**Comparing gallium-doped crystals by density of states near the Fermi level and substitution energy**

The table below lists the density of states near the Fermi level and substitution energy of 11 gallium-doped crystals. All values were calculated with r2SCAN in VASP.

| crystal | crystal structure | defect | DOS within 0.4 eV of the Fermi level (states/eV per atom) | substitution energy (eV) |
|---|---|---|---|---|
| MnAl12 | Im-3 | Ga-doped, cell of 26 atoms | 0.3 | 0.1 |
| AlAs | NiAs type | Ga-doped, cell of 48 atoms | 0.2 | 0.8 |
| Th3B2C3 | P2/m | Ga-doped, cell of 32 atoms | 0.3 | 1.1 |
| AlPt3 | P4/mbm | Ga-doped, cell of 32 atoms | 0.5 | 1.0 |
| Al3Pd2 | P-3m1 | Ga-doped, cell of 30 atoms | 0.2 | 0.5 |
| YMgAg | P-62m | Ga-doped, cell of 27 atoms | 0.8 | -0.9 |
| ZrAl3 | I4/mmm | Ga-doped, cell of 32 atoms | 0.2 | -0.1 |
| Cu | fcc | Ga-doped, cell of 27 atoms | 0.3 | -0.5 |
| YSi2 | I4_1/amd | Ga-doped, cell of 54 atoms | 0.4 | -0.4 |
| Co | hcp | Ga-doped, cell of 36 atoms | 0.9 | -0.2 |
| Si3Pb | P-4m2 | Ga-doped, cell of 32 atoms | 0.2 | -0.7 |

In this table, the substitution energy and the density of states near the Fermi level show no clear relation to each other. Taken together, the 5 crystals in the table that contain aluminium have a mean substitution energy of 0.5 eV. For the other crystals, the mean is -0.3 eV.

The energies listed are those of neutral defects, with atoms added or removed by exchange with the pure elements.